This page collects the ionisation energy, mean nearest-neighbour distance and minimum direct gap of 12 single layers, as calculated with PBEsol+D3(BJ) in VASP.

| crystal | ionisation energy (eV) | mean nearest-neighbour distance (Å) | minimum direct gap (eV) |
|---|---|---|---|
| Na2O | 2.49 | 2.28 | 0.97 |
| SiS2 | 6.29 | 2.29 | 1.97 |
| GaSe | 5.85 | 2.43 | 2.25 |
| Tl2O | 4.86 | 2.50 | 0.67 |
| GaTe | 5.33 | 2.52 | 1.99 |
| SnS2 | 6.68 | 2.56 | 1.83 |
| CdCl2 | 7.88 | 2.62 | 4.00 |
| Rb2O | 1.51 | 2.71 | 0.74 |
| CaCl2 | 8.23 | 2.71 | 6.02 |
| Cs2O | 2.03 | 2.80 | 1.38 |
| Bi2Se3 | 5.89 | 2.87 | 1.26 |
| Bi2Te3 | 5.31 | 3.06 | 1.26 |

A larger minimum direct gap tends to go with a higher ionisation energy, although not in every case. This does not hold for GaSe and SnS2. The minimum direct gap of GaSe is larger (2.25 eV against 1.83 eV), but its ionisation energy of 5.85 eV is lower than the 6.68 eV of SnS2.

In this set, Rb2O has the lowest ionisation energy, at 1.51 eV, and CaCl2 the highest ionisation energy, at 8.23 eV. Averaged over the 4 entries that contain oxygen, the ionisation energy comes to 2.72 eV, against 6.43 eV for the remaining crystals.